This table gives net spin moment per atom and volume per atom for 8 crystals that contain thallium, all values calculated with PBE in VASP.

```
crystal              net moment per atom (μB)  volume per atom (Å³)
TlFe2P (Pnma)                           1.014                 15.16
Cs2MnTlF6 (Fm-3m)                       0.400                 20.28
BaTl2Co3Pb4 (Cmcm)                      0.113                 24.53
Cs2TlNiF6 (Fm-3m)                       0.100                 18.95
BaTl4Ni (Pmma)                          0.000                 28.21
LiPrTl2 (R-3m)                          0.000                 26.49
LuTl4Ni (Cmcm)                          0.000                 25.54
Y10Tl3Fe (P6_3/mmc)                     0.000                 28.64
```

In most cases the net spin moment per atom is smaller where the volume per atom is larger. Although the volume per atom of Cs2MnTlF6 is larger than that of Cs2TlNiF6 (20.28 Å³ against 18.95 Å³), its net spin moment per atom is larger (0.400 μB against 0.100 μB). The calculations do not establish whether all of these crystals can be made, and some of them exist only on paper.